Below are substitution energy and change in volume per atom of 7 boron-doped crystals. We calculated them with SevenNet 0.13.0 at the SevenNet-l3i5 level.

\begin{tabular}{lrrrr}
\hline
crystal & crystal structure & defect & substitution energy (eV) & change in volume (\%) \\
\hline
MgSiO3 & C2/c & B-doped, cell of 40 atoms & 3.637 & -2.57 \\
Zn3Hg3SeS5 & P3m1 & B-doped, cell of 36 atoms & 2.284 & -2.25 \\
Ti2Pt2SiGe & R3m & B-doped, cell of 24 atoms & 2.407 & -1.53 \\
Zr2AlC & P6\_3/mmc & B-doped, cell of 32 atoms & 1.071 & 0.51 \\
Ge2SnC3 & Cc & B-doped, cell of 36 atoms & 0.143 & 0.66 \\
HfTa2C3 & P-3m1 & B-doped, cell of 24 atoms & 0.555 & 0.73 \\
ZrTiN2 & P2/m & B-doped, cell of 32 atoms & 1.862 & 1.04 \\
\hline
\end{tabular}

The change in volume per atom and the substitution energy tend to move in opposite directions. The tendency does not hold for B-doped ZrTiN2 compared with B-doped Ge2SnC3. B-doped ZrTiN2 has the larger change in volume per atom, 1.04 % against 0.66 %. Its substitution energy of 1.862 eV is still higher than the 0.143 eV of B-doped Ge2SnC3. Of all entries, B-doped ZrTiN2 has the largest change in volume per atom, 1.04 %. B-doped MgSiO3 has the smallest one, −2.57 %.